**Crystals that contain zirconium: Poisson's ratio, Fermi velocity, elastic constant C13 and elastic constant C44**

For 10 crystals that contain zirconium, the Poisson's ratio, Fermi velocity, elastic constant C13 and elastic constant C44 were calculated with PBEsol, using VASP. The results are collected in the table that follows.

```
crystal           Poisson's ratio  mean Fermi velocity (×10⁵ m/s)  C13 (GPa)  C44 (GPa)
ZrMoSi2 (R-3m)               0.37                            3.49        136      103.6
Zr3Hf (P-6m2)                0.34                            3.07         72       27.4
Zr2PC (P-3m1)                0.33                            3.18        125       62.5
ZrHfGe2 (P4/mmm)             0.32                            4.22         37       24.1
ZrMoC2 (P-6m2)               0.28                            4.36        163      116.3
ZrNbC2 (P-3m1)               0.26                            5.03        112       96.0
ZrHfCO (P3m1)                0.25                            4.26        116      100.5
ZrTiN2 (R-3m)                0.24                            6.88        192      204.8
Zr2BC (P4/mmm)               0.24                            6.84         87      105.2
ZrZn2Ga (P4/mmm)             0.23                            6.31         70       81.4
```

As a rule, though not without exceptions, the Fermi velocity falls as the Poisson's ratio rises. The tendency does not hold everywhere. For ZrTiN2, the Poisson's ratio is 0.24, above the 0.23 of ZrZn2Ga, but the Fermi velocity of ZrTiN2, 6.88 ×10⁵ m/s, is higher than that of ZrZn2Ga, 6.31 ×10⁵ m/s. The spread in Poisson's ratio is bounded by ZrZn2Ga, at 0.23, and ZrMoSi2, at 0.37.